# Computed minimum optical phonon frequency, formation energy and elastic constant C12 of crystals of three elements

We run MACE with MACE-MPA-0 on 12 crystals of three elements and report their calculated minimum optical phonon frequency, formation energy and elastic constant C12 in the table.

| crystal | min. optical phonon at Γ (cm⁻¹) | formation energy (eV/atom) | C12 (GPa) |
|---|---|---|---|
| HfVN2 (P3m1) | 60.6 | -1.410 | 165 |
| Ti7VC4 (R3m) | 190.1 | -0.641 | 92 |
| Ag2HgO2 (I4/mmm) | 40.2 | -0.185 | 42 |
| Cr3MoSi4 (R3) | 136.2 | -0.315 | 109 |
| NbAl5Ir2 (I4/mmm) | 93.1 | -0.635 | 107 |
| TaNb2P3 (P-3m1) | 70.3 | -0.557 | 77 |
| Sn2Te3S (R-3m) | 31.1 | -0.170 | 21 |
| Ta2WN3 (P-62m) | 54.4 | -0.794 | 366 |
| Cd4As2Se (P-6m2) | -34.6 | -0.183 | 40 |
| ScNbSn4 (I422) | 51.4 | -0.201 | 57 |
| YSc3N (Pm-3m) | -114.6 | -0.539 | 48 |
| SiSnSe4 (I-4) | 46.0 | -0.386 | 1 |

A higher minimum optical phonon frequency tends to go with a higher elastic constant C12 in this set. Ti7VC4 and Ta2WN3 run against this tendency: Ti7VC4 has the higher minimum optical phonon frequency of the two (190.1 cm⁻¹ against 54.4 cm⁻¹), yet its elastic constant C12, 92 GPa, is lower than that of Ta2WN3, 366 GPa. In the table of phonon frequencies, a negative value represents an imaginary frequency. A structure with such a frequency is not stable in this form.